**Crystals of space group P4/mmm, with computed Fermi velocity and density of states near the Fermi level**

The following values of Fermi velocity and density of states near the Fermi level were computed for 12 crystals of space group P4/mmm. All calculations were performed with PBE in FLEUR. The geometries were taken from an earlier relaxation carried out with r2SCAN.

```
crystal  mean Fermi velocity (×10⁵ m/s)  DOS within 0.2 eV of the Fermi level (states/eV per atom)
TiRh                              3.603                                                        1.2
TiAl                              3.724                                                        0.9
TiRu2W                            4.392                                                        0.7
ZrTaSi2                           4.490                                                        0.5
ZrTaGe2                           4.515                                                        0.5
GaInSb2                           9.360                                                        0.5
TiNbN2                            7.430                                                        0.5
ZrTaB2                            7.570                                                        0.3
ZnHgSeS                           6.386                                                        0.3
ZrTaC2                            7.480                                                        0.3
ZnSnSeS                           8.227                                                        0.2
ZnPbSeS                           6.954                                                        0.2
```

Of the crystals listed, GaInSb2 has the highest Fermi velocity (9.360 ×10⁵ m/s), while TiRh has the lowest Fermi velocity (3.603 ×10⁵ m/s). As a rule, though not without exceptions, the density of states near the Fermi level is lower for those crystals whose Fermi velocity is higher. The trend does not hold for GaInSb2 and ZnPbSeS: although GaInSb2 has the higher Fermi velocity of the two (9.360 ×10⁵ m/s against 6.954 ×10⁵ m/s), its density of states near the Fermi level of 0.5 states/eV per atom is higher than the 0.2 states/eV per atom of ZnPbSeS. For the 4 crystals that contain titanium, the Fermi velocity averages 4.787 ×10⁵ m/s. The remaining crystals average 6.873 ×10⁵ m/s. For ZrTaC2 7.480 ×10⁵ m/s, ZrTaSi2 4.490 ×10⁵ m/s, ZrTaGe2 4.515 ×10⁵ m/s, the Fermi velocity does not change in one direction as the varied element moves down its group.